## Table of mean nearest-neighbour distance, density and density of states near the Fermi level for crystals of two elements

Below are 13 crystals of two elements with their mean nearest-neighbour distance, density and density of states near the Fermi level. The values come from calculations with rev-vdW-DF2, run in CP2K 2026.2. The mean atomic mass is not a calculated result. It follows from the formula.

| crystal | structure | mean nearest-neighbour distance (Å) | mean atomic mass (u) | density (g/cm³) | DOS within 0.2 eV of the Fermi level (states/eV per atom) |
|---|---|---|---|---|---|
| TaW3 | Cmmm | 2.7397 | 183.12 | 18.61 | 0.389 |
| CdPt3 | Cu3Au type | 2.8479 | 174.41 | 17.73 | 1.021 |
| Hf2Cd | I4/mmm | 3.0582 | 156.46 | 11.93 | 0.609 |
| IrGe | Pnma | 2.5080 | 132.43 | 13.63 | 0.582 |
| TaGe | zinc blende | 2.5301 | 126.79 | 8.44 | 0.820 |
| Ge7Pb3 | R3m | 2.6204 | 113.00 | 6.30 | 0.171 |
| In2Ag | I4/mcm | 2.8023 | 112.50 | 7.42 | 0.368 |
| YSb | rock salt | 3.0994 | 105.33 | 5.87 | 0.142 |
| GaAg2 | P-62m | 2.7626 | 95.15 | 9.23 | 0.294 |
| LuMg3 | Cu3Au type | 3.2535 | 61.97 | 4.23 | 0.796 |
| MoB | Cmcm | 2.0865 | 53.38 | 8.51 | 0.453 |
| Cr3Si | Pm-3n | 2.3126 | 46.02 | 6.74 | 0.691 |
| Na3N | ReO3 type | 2.3737 | 20.74 | 1.29 | 0.677 |

Knowing the density of states near the Fermi level does not help to predict the mean nearest-neighbour distance in this set.